## Table of c-axis Drude plasma energy, c-axis phonon-limited resistivity at 300 K and bulk modulus for crystals that contain carbon

The table below lists the c-axis Drude plasma energy, c-axis phonon-limited resistivity at 300 K and bulk modulus of 7 crystals that contain carbon, calculated with r2SCAN in the unnamed plane-wave code.

```
crystal          c-axis Drude plasma energy (eV)  c-axis phonon-limited resistivity at 300 K (μΩ cm)  bulk modulus (GPa)
WMoC (P3m1)                                 7.79                                               10.02                 310
VMoC (P3m1)                                 5.77                                               10.41                 260
W2SiC (P-6m2)                               5.32                                               12.15                 298
NbVC2 (P-6m2)                               6.63                                               15.13                 245
TiVMoC2 (R3m)                               4.29                                               19.48                 244
TiNb2C3 (P-3m1)                             6.26                                               21.89                 294
NbW2C3 (P-6m2)                              2.00                                               82.08                 355
```

Within this set, the c-axis Drude plasma energy does not follow the bulk modulus in any clear way. The mean bulk modulus is 250 GPa over the 3 crystals that contain vanadium and 314 GPa over the rest. NbVC2 and TiVMoC2 have nearly the same bulk modulus, 245 GPa and 244 GPa, but clearly different c-axis Drude plasma energies: 6.63 eV and 4.29 eV. The bulk modulus is highest for NbW2C3 and lowest for TiVMoC2, at 355 GPa and 244 GPa respectively.